## Calculated elastic constant C33, elastic constant C44 and elastic constant C13 of crystals of two elements

Below are 10 crystals of two elements. Their elastic constant C33, elastic constant C44 and elastic constant C13 come from r2SCAN+rVV10 calculations run in VASP.

| crystal | C33 (GPa) | C44 (GPa) | C13 (GPa) |
|---|---|---|---|
| Hf2Pd (I4/mmm) | 169.71 | 77 | 126.5 |
| Si7Sn (I-42m) | 149.95 | 73 | 59.2 |
| Si7Pb (I-42m) | 140.91 | 68 | 57.2 |
| PtTe2 (CdI2 type) | 46.45 | 30 | 32.5 |
| HgS (P3_221) | 50.59 | 19 | 17.5 |
| MoS2 (P6_3/mmc) | 51.07 | 16 | 10.7 |
| PtS2 (P6_3mc) | 33.76 | 15 | 22.2 |
| CdTe (wurtzite) | 71.83 | 11 | 28.8 |
| SiH (P-3m1) | 13.68 | 10 | 6.6 |
| SnSe2 (CdI2 type) | 27.53 | 9 | 12.7 |

On the whole, the elastic constant C44 rises with the elastic constant C13: where the elastic constant C13 is higher, the elastic constant C44 tends to be higher too. CdTe and HgS go the other way. Although the elastic constant C13 of CdTe is higher (28.8 GPa versus 17.5 GPa), its elastic constant C44 of 11 GPa is lower than the 19 GPa found for HgS. Split by whether they contain silicon, the crystals give mean elastic constants C44 of 50 GPa (the 3 that do) and 25 GPa (the rest).